The table below lists the minimum direct gap, maximum zone-centre phonon frequency without LO shift, refractive index and lattice parameter a of 9 crystals of space group P4mm, all calculated with r2SCAN in the unnamed code.

| crystal | minimum direct gap (eV) | max. phonon at Γ, no LO shift (cm⁻¹) | long-wavelength refractive index | a (Å) |
|---|---|---|---|---|
| CaTiO3 | 3.3 | 663 | 2.226 | 3.8178 |
| CsNbO3 | 3.0 | 863 | 1.978 | 3.8325 |
| RbNbO3 | 3.1 | 855 | 1.972 | 3.8371 |
| LiNbO3 | 3.1 | 776 | 2.064 | 3.8960 |
| NaNbO3 | 3.1 | 675 | 2.188 | 3.9157 |
| BaTiO3 | 2.7 | 552 | 2.336 | 3.9714 |
| KNbO3 | 2.9 | 618 | 2.254 | 3.9754 |
| Sr2Cu2SeSF2 | 1.9 | 317 | 2.260 | 3.9905 |
| Sr2Li2SeSF2 | 3.9 | 449 | 1.910 | 4.0429 |

There is a rough trend that the refractive index is lower where the minimum direct gap is larger. CaTiO3 and CsNbO3 go the other way. Although the minimum direct gap of CaTiO3 (3.3 eV) is larger than that of CsNbO3 (3.0 eV), the refractive index of CaTiO3 (2.226) is higher than that of CsNbO3 (1.978). The refractive index shows no steady trend as we step down the group: LiNbO3 2.064, NaNbO3 2.188, KNbO3 2.254, RbNbO3 1.972, CsNbO3 1.978.